Crystals of space group P3m1: elastic constant C12, elastic constant C11 and longitudinal speed of sound

For 14 crystals of space group P3m1, I computed the elastic constant C12, elastic constant C11 and longitudinal speed of sound with UPET at the PET-MAD-S 1.6 level, and the results are collected in the following table.

```
crystal       C12 (GPa)  C11 (GPa)  longitudinal speed of sound (km/s)
SiC               101.8     459.80                              11.544
Si3C               49.6     175.04                               8.760
AlGa5As2N4         80.0     186.28                               6.014
Sn5PbC6            79.3     238.97                               5.570
Y3ScIn4B4N12       70.2     204.79                               5.336
BeGeAs2            40.7     140.21                               5.215
Zn4TeSeS2          44.6     103.82                               4.572
Zn2TeS             39.9      96.11                               4.350
Cd6SeS5            51.9      79.92                               4.007
Zn3CdTe2Se2        33.2      75.60                               3.720
NaAgF2             40.4      73.60                               3.717
CdSiSb2            42.7      61.89                               3.506
Cd3Hg3Te4Se2       31.3      62.52                               2.944
Hg2TeS             35.0      60.27                               2.837
```

Crystals with a higher longitudinal speed of sound mostly have a higher elastic constant C11 as well. The tendency does not hold for Si3C and Sn5PbC6. The longitudinal speed of sound is 8.760 km/s for Si3C and 5.570 km/s for Sn5PbC6, so it is higher for Si3C, whereas the elastic constant C11 of Si3C (175.04 GPa) is lower than that of Sn5PbC6 (238.97 GPa).